Calculated density and volume per atom of crystals that contain carbon

For 13 crystals that contain carbon, the density and volume per atom come from calculations with GFN1-xTB in tblite 0.8.0. The table collects them. The mean atomic mass column is not computed. It is fixed by the chemical formula.

```
crystal     structure  density (g/cm³)  volume per atom (Å³)  mean atomic mass (u)
TaSi3C4          P3m1             5.45                  11.9                 39.16
Ge3C           P2_1/m             5.14                  18.6                 57.48
SiGe3C4         P-43m             5.06                  12.1                 36.75
Ge11C            P3m1             5.01                  22.4                 67.58
Ti4C3             R3m             4.87                  11.1                 32.50
Ti8C3N           C222             4.75                  12.6                 36.08
Si4Sn3C          Pmm2             4.72                  21.1                 60.06
Si6GeSn4C       P-4m2             4.41                  22.9                 60.67
Si5SnC6          P3m1             3.96                  11.6                 27.60
TiSi8SnC10         Pm             3.72                  11.4                 25.57
Si4Ge3C          P3m1             3.55                  20.0                 42.78
Si20Sn3C         P3m1             2.98                  21.6                 38.74
Si9GeC2          P3m1             2.59                  18.7                 29.12
```

Of all crystals in the table, Si6GeSn4C has the largest volume per atom and Ti4C3 the smallest. Crystals with a higher mean atomic mass mostly have a larger volume per atom as well. TaSi3C4 and Si9GeC2 break the tendency. With 39.16 u, TaSi3C4 has a higher mean atomic mass than Si9GeC2, which has 29.12 u. Yet the volume per atom of TaSi3C4, 11.9 Å³, is smaller than that of Si9GeC2, 18.7 Å³. Ge3C and Si20Sn3C also break the trend. Ge3C has the higher mean atomic mass (57.48 u against 38.74 u), but its volume per atom is smaller (18.6 Å³ against 21.6 Å³). With almost equal mean atomic masses (39.16 u and 38.74 u), TaSi3C4 and Si20Sn3C still differ clearly in volume per atom: 11.9 Å³ against 21.6 Å³.